## Comparing densities of states near the Fermi level across crystals that contain aluminium

For 8 crystals that contain aluminium, the densities of states near the Fermi level were calculated with optB88-vdW. The calculations were done in CP2K. The table shows the results. The crystal structures had been relaxed with r2SCAN before these calculations. The calculations did not produce the mean atomic mass. It was worked out from the formula.

```
crystal    structure  mean atomic mass (u)  DOS within 0.2 eV of the Fermi level (states/eV per atom)
Al4PN3          P3m1                    23                                                      0.043
La2AlBiO6     P4/mmm                    61                                                      0.138
Al4CuPt         R-3m                    61                                                      0.347
Ti2AlRu3      P4/mmm                    71                                                      0.408
Al3Ni           Pmmm                    35                                                      0.417
Sr2AlPd2        Fdd2                    83                                                      0.539
Ti4Al3Ga        Cmmm                    43                                                      0.843
Ti4Al3In        Cmmm                    48                                                      0.871
```

In this table, the mean atomic mass and the density of states near the Fermi level are not clearly related.